Exercise on crystals of space group I4_1/amd: bulk modulus and longitudinal speed of sound

For this exercise we calculated the bulk modulus and longitudinal speed of sound of 8 crystals of space group I4_1/amd with MACE-MPA-0, using MACE 0.3.16, and collected the results in the table.

\begin{tabular}{lrr}
\hline
crystal & bulk modulus (GPa) & longitudinal speed of sound (km/s) \\
\hline
TaB2 & 328.1 & 7.363 \\
YScN2 & 187.1 & 8.410 \\
Al2CoRu & 186.3 & 6.990 \\
Mn3GaCo4 & 175.7 & 6.127 \\
NaLuO2 & 101.1 & 5.072 \\
CaLi4N2 & 60.7 & 7.809 \\
SrLi4N2 & 50.1 & 5.858 \\
BaLi4N2 & 44.6 & 4.925 \\
\hline
\end{tabular}

Of the crystals in the table, TaB2 has the highest bulk modulus, 328.1 GPa, and BaLi4N2 has the lowest, 44.6 GPa. Compare the bulk modulus with the longitudinal speed of sound: where one is higher, the other is usually higher too. Al2CoRu and CaLi4N2 go against this. The bulk modulus is higher for Al2CoRu (186.3 GPa) than for CaLi4N2 (60.7 GPa), whereas the longitudinal speed of sound of Al2CoRu, 6.990 km/s, is lower than that of CaLi4N2, 7.809 km/s.